# Calculated maximum atomic spin moments of crystals of three elements

The table below gives the maximum atomic spin moments of 11 crystals of three elements, as calculated with r2SCAN in VASP. All structures used here had first been relaxed with rev-vdW-DF2. The mean atomic mass is listed for reference. It follows from the formula and is not a result of the calculations.

| crystal | max. spin moment of an atom (μB) | mean atomic mass (u) |
|---|---|---|
| MnPTe3 (C2/m) | 3.340 | 94 |
| ReMoSe4 (P-6m2) | 0.936 | 100 |
| MnPSe3 (C2/m) | 4.346 | 65 |
| MnFeBr6 (R3) | 3.855 | 74 |
| Mn2Sb2Te5 (P-3m1) | 4.386 | 110 |
| NiPS3 (C2/m) | 1.330 | 37 |
| MnPO3 (C2/m) | 4.514 | 27 |
| MnTeS (P-6m2) | 3.350 | 72 |
| VPbO3 (P4mm) | 0.976 | 61 |
| Ag2ReCl6 (R-3) | 2.449 | 68 |
| TiSbO3 (P4mm) | 0.646 | 44 |

No clear tendency is found when the maximum atomic spin moment is compared with the mean atomic mass in this set. Averaged over the 6 crystals that contain manganese, the maximum atomic spin moment comes to 3.965 μB. The other crystals give a mean of 1.267 μB. The maximum atomic spin moment ranges from 0.646 μB for TiSbO3 to 4.514 μB for MnPO3.